# Density and band gap of crystals of three elements

This table summarises the density and band gap of 10 crystals of three elements. The values are not measured but were calculated with TPSS in VASP 6.6.1. Unlike the other quantities, the mean atomic mass is not calculated but derived from the chemical formula.

| crystal | density (g/cm³) | mean atomic mass (u) | band gap (eV) |
|---|---|---|---|
| KYO2 (R-3m) | 4.1 | 40.00 | 4.234 |
| Ga3InP4 (P3m1) | 4.2 | 55.99 | 0.940 |
| MgZn2Se3 (P3m1) | 4.5 | 65.33 | 1.647 |
| Y4P2Se3 (P-6m2) | 4.5 | 72.72 | 0.000 |
| Al5Ni4Cu (P4/m) | 6.0 | 43.32 | 0.000 |
| ScIn3O6 (Cm) | 6.1 | 48.54 | 1.703 |
| CaZrBi2 (R-3m) | 7.6 | 137.32 | 0.000 |
| In2AuSn2 (I4mm) | 9.0 | 132.81 | 0.000 |
| Al3GaOs2 (C2) | 10.5 | 88.52 | 0.470 |
| CoIrSi2 (P4/mmm) | 10.8 | 76.83 | 0.000 |

The density ranges from 4.1 g/cm³ for KYO2 to 10.8 g/cm³ for CoIrSi2. Crystals with a higher density tend, on the whole, to have a higher mean atomic mass as well.

CoIrSi2 departs from this trend. Its density is higher than that of CaZrBi2 (10.8 g/cm³ against 7.6 g/cm³), yet its mean atomic mass is lower (76.83 u against 137.32 u). Density is the mean atomic mass divided by the volume per atom. For CaZrBi2, the volume per atom is 29.904 Å³, against 11.826 Å³ for CoIrSi2, and this larger volume more than offsets its heavier atoms. That is why CaZrBi2 is the less dense crystal.